**The band gap, Poisson's ratio and longitudinal speed of sound of crystals that contain barium**

The following table presents calculated values of the band gap, Poisson's ratio and longitudinal speed of sound for 9 crystals that contain barium. The calculations were performed in the unnamed plane-wave code with PBEsol.

| crystal | band gap (eV) | Poisson's ratio | longitudinal speed of sound (km/s) |
|---|---|---|---|
| BaSrLi2Bi2 (P-3m1) | 0.3 | 0.19 | 3.22 |
| Ba3Na3BiP2 (P-6) | 0.5 | 0.24 | 3.58 |
| Ba2Fe2H2Se2O (I4/mmm) | 0.0 | 0.27 | 4.19 |
| Ba2ZrRuO6 (Fm-3m) | 0.0 | 0.27 | 6.65 |
| BaInIO2 (Cmcm) | 2.5 | 0.29 | 3.22 |
| Ba3In2Cl2O5 (I4/mmm) | 1.7 | 0.30 | 4.47 |
| Ba2SrO3 (Cmcm) | 2.6 | 0.31 | 4.52 |
| Ba3Y2O6 (I4/mmm) | 2.7 | 0.33 | 4.96 |
| BaScAlB2O7 (R3) | 4.6 | 0.38 | 6.10 |

A tendency can be observed for the band gap to be larger in crystals whose Poisson's ratio is higher, though not without exceptions. The tendency does not hold for Ba2Fe2H2Se2O and BaSrLi2Bi2. The Poisson's ratio is 0.27 for Ba2Fe2H2Se2O and 0.19 for BaSrLi2Bi2, but the band gap of Ba2Fe2H2Se2O, 0.0 eV, is smaller than the 0.3 eV of BaSrLi2Bi2.